This table lists the net spin moments per atom of 9 crystals with the spinel structure, calculated with LDA in CP2K 2026.2. All calculations start from structures previously relaxed with r2SCAN. The column of mean atomic mass is computed from composition, not from the calculations.

```
crystal  mean atomic mass (u)  net moment per atom (μB)
In2CuO4                 51.03                     0.143
GeNi2O4                 36.29                     0.571
GeFe2O4                 35.47                     1.143
MnNi2O4                 33.76                     0.128
ZnCr2O4                 33.34                     0.857
Cr2CoO4                 32.42                     0.000
Cr2NiO4                 32.38                     0.000
Cr2FeO4                 31.98                     0.000
MgTi2O4                 26.29                     0.000
```

MnNi2O4 and ZnCr2O4 have nearly the same mean atomic mass (33.76 u and 33.34 u) but clearly different values of the net spin moment per atom (0.128 μB and 0.857 μB). A higher mean atomic mass goes, for most of the crystals, with a larger net spin moment per atom. The tendency does not hold for In2CuO4 and GeFe2O4. Although the mean atomic mass of In2CuO4 is higher (51.03 u compared with 35.47 u), its net spin moment per atom, 0.143 μB, is smaller than that of GeFe2O4, 1.143 μB.